The table lists Debye temperature, bulk modulus and formation energy for 7 crystals of three elements. All values were calculated with PET-MAD-S 1.6 in UPET 0.3.1.

| crystal | elastic Debye temperature (K) | bulk modulus (GPa) | formation energy (eV/atom) |
|---|---|---|---|
| HgGeBi2 (P3m1) | 101.1 | 38.90 | 0.2377 |
| Ag2SiSn (Pmn2_1) | 161.1 | 69.99 | 0.2838 |
| Ca2ZnAg (Amm2) | 222.6 | 35.60 | -0.2856 |
| V6BiSb3 (R3m) | 278.8 | 110.62 | -0.1152 |
| RuWN (P4/nmm) | 427.4 | 336.84 | -0.0797 |
| ZnSiN2 (P3m1) | 702.3 | 184.59 | -0.6808 |
| ZrTiC2 (I4_1/amd) | 767.9 | 215.67 | -0.9749 |

ZrTiC2 has the highest Debye temperature in the table, 767.9 K. HgGeBi2 has the lowest Debye temperature, 101.1 K. A higher Debye temperature mostly goes with a lower formation energy in this table. An example that breaks the trend is RuWN, whose Debye temperature of 427.4 K is higher than the 222.6 K of Ca2ZnAg, but whose formation energy of -0.0797 eV/atom is higher than the -0.2856 eV/atom of Ca2ZnAg.